Here we list 9 crystals of four elements together with their volume per atom and Poisson's ratio. The values are results of PBEsol calculations that we run in VASP.

```
crystal,structure,volume per atom (Å³),Poisson's ratio
Zn2Cd2TeS3,R3m,23.93,0.36
Sc2AlGaO6,P-6m2,10.67,0.30
CsKSnCl6,F-43m,29.13,0.28
Y2ScAlO6,P4/mmm,11.28,0.25
NaBiTeSe,R3m,29.15,0.26
ZnCdSi2O6,R3,9.81,0.31
Ba3SrBr2N2,Pm,27.12,0.30
CaGeBH,P3m1,13.04,0.17
MnFeNiPd,P4mm,12.48,0.31
```

In this table, volume per atom and Poisson's ratio show no clear relation. At the top of the range for Poisson's ratio stands Zn2Cd2TeS3 with 0.36. At the bottom stands CaGeBH with 0.17.